Mean nearest-neighbour distance, density and formation energy of crystals that contain aluminium

I calculated the mean nearest-neighbour distance, density and formation energy of 9 crystals that contain aluminium with PBE in SIESTA 5.4.2, and the table below lists the results. Unlike the other columns, the mean atomic mass needs no calculation, since the formula fixes it.

<table>
<tr><th>crystal</th><th>structure</th><th>mean atomic mass (u)</th><th>mean nearest-neighbour distance (Å)</th><th>density (g/cm³)</th><th>formation energy (eV/atom)</th></tr>
<tr><td>ZnAlPt</td><td>half-Heusler</td><td>95.81</td><td>2.58</td><td>9.0</td><td>−0.6548</td></tr>
<tr><td>AlIn5SbAs3PN</td><td>P1</td><td>82.72</td><td>2.41</td><td>5.1</td><td>−0.1737</td></tr>
<tr><td>LaAlGe</td><td>I4_1md</td><td>79.51</td><td>2.76</td><td>5.5</td><td>−0.7096</td></tr>
<tr><td>AlGa4InAs6</td><td>Cm</td><td>72.52</td><td>2.51</td><td>4.8</td><td>−0.3459</td></tr>
<tr><td>Zr3HfAl2C2</td><td>P3m1</td><td>66.27</td><td>2.48</td><td>6.4</td><td>−0.7311</td></tr>
<tr><td>AlCuRh</td><td>Fmmm</td><td>64.48</td><td>2.51</td><td>7.6</td><td>−0.2018</td></tr>
<tr><td>Nb4AlC3</td><td>P6_3/mmc</td><td>54.33</td><td>2.29</td><td>6.9</td><td>−0.6559</td></tr>
<tr><td>AlCuF4</td><td>Cmmm</td><td>27.75</td><td>1.89</td><td>3.6</td><td>−2.5975</td></tr>
<tr><td>AlBN2</td><td>C2</td><td>16.45</td><td>1.57</td><td>3.0</td><td>−1.2352</td></tr>
</table>

The mean nearest-neighbour distance ranges from 1.57 Å for AlBN2 to 2.76 Å for LaAlGe. Crystals with a larger mean nearest-neighbour distance mostly have a higher mean atomic mass as well, though not without exceptions. An exception I find is AlCuRh, whose mean nearest-neighbour distance (2.51 Å) is larger than that of AlIn5SbAs3PN (2.41 Å) while its mean atomic mass (64.48 u) is lower than that of AlIn5SbAs3PN (82.72 u).